## Crystals of space group P6/mmm that contain aluminium: calculated bulk modulus and formation energy

For each of 6 crystals of space group P6/mmm that contain aluminium, the workflow calculated the bulk modulus and formation energy with PBEsol, using the unnamed plane-wave code. The results are collected in the following table.

```
crystal  bulk modulus (GPa)  formation energy (eV/atom)
Al3Mo4                205.7                     -0.1222
Ta4Al3                180.6                     -0.1904
Nb4Al3                165.0                     -0.2688
Al2Mo                 163.0                     -0.1346
Ti4Al3                122.5                     -0.3647
HfAl2                 116.6                     -0.3444
```

Looking at the formation energy column, Al3Mo4 stands at the top with -0.1222 eV/atom, whereas Ti4Al3, at -0.3647 eV/atom, has the lowest formation energy of the table. In general, a higher formation energy goes along with a higher bulk modulus in these crystals, with some exceptions. A counterexample appears with Al2Mo and Ta4Al3: with -0.1346 eV/atom against -0.1904 eV/atom, Al2Mo has the higher formation energy, and still its bulk modulus is lower, at 163.0 GPa compared with 180.6 GPa.